Computed change in volume per atom and distance to the site's neighbours of aluminium-doped crystals that contain tellurium

I calculated the change in volume per atom and distance to the site's neighbours of 10 aluminium-doped crystals that contain tellurium with r2SCAN in the unnamed code, and the results are in the table below.

```
crystal      crystal structure                      defect  change in volume (%)  mean distance to neighbours (Å)
SnTe                 rock salt  Al-doped, cell of 32 atoms                  -2.0                            3.099
ZnCdTe2                   P3m1  Al-doped, cell of 36 atoms                   1.0                            2.726
CdTe                    P3_121  Al-doped, cell of 24 atoms                  -0.4                            2.721
MgZn6Te7                   R3m  Al-doped, cell of 42 atoms                   1.0                            2.692
MgZn2Te3                  Imm2  Al-doped, cell of 30 atoms                   1.4                            2.686
Cd2Hg2Te3Se                R3m  Al-doped, cell of 32 atoms                  -0.4                            2.673
HgTe               zinc blende  Al-doped, cell of 32 atoms                  -0.4                            2.665
Cd4Te3S                   Pmm2  Al-doped, cell of 32 atoms                  -0.2                            2.651
ZnCu2GeTe4               I-42m  Al-doped, cell of 32 atoms                   1.0                            2.646
CdHgTeS                    R3m  Al-doped, cell of 28 atoms                  -0.6                            2.533
```

The smallest distance to the site's neighbours belongs to Al-doped CdHgTeS, at 2.533 Å. The largest belongs to Al-doped SnTe, at 3.099 Å. Comparing the change in volume per atom with the distance to the site's neighbours, there is no clear relation between them for this set of crystals.